Electron–phonon coupling constant, electron mean free path at 300 K, c-axis phonon-limited resistivity at 300 K and density of crystals that contain indium from calculation

For 6 crystals that contain indium, the electron–phonon coupling constant, electron mean free path at 300 K, c-axis phonon-limited resistivity at 300 K and density given below were calculated with r2SCAN using the unnamed code.

```
crystal    structure  electron–phonon coupling λ  electron mean free path at 300 K (nm)  c-axis phonon-limited resistivity at 300 K (μΩ cm)  density (g/cm³)
ZrInNi2     P6_3/mmc                         0.3                                    6.0                                                23.2            8.447
SrMg2AlIn       I4mm                         0.4                                    9.5                                                16.5            3.436
In3Pt2         P-3m1                         0.2                                   20.7                                                14.5           12.131
InPd5            R32                         0.2                                   16.1                                                12.5           11.456
InAg3          P-3m1                         0.4                                   17.7                                                 5.7            9.637
In2Ni3Sn      P6/mmm                         0.2                                   14.4                                                 4.6            8.551
```

In3Pt2 has the highest density in the table, 12.131 g/cm³, and SrMg2AlIn the lowest, 3.436 g/cm³. Comparing any two crystals, the one with the higher density usually has the longer electron mean free path at 300 K too. ZrInNi2 and SrMg2AlIn go against this tendency: ZrInNi2 has the higher density (8.447 g/cm³ against 3.436 g/cm³), yet its electron mean free path at 300 K, 6.0 nm, is shorter than that of SrMg2AlIn, 9.5 nm. ZrInNi2 and In2Ni3Sn show that a similar density need not mean a similar electron mean free path at 300 K. The densities are 8.447 g/cm³ and 8.551 g/cm³, the electron mean free paths at 300 K 6.0 nm and 14.4 nm.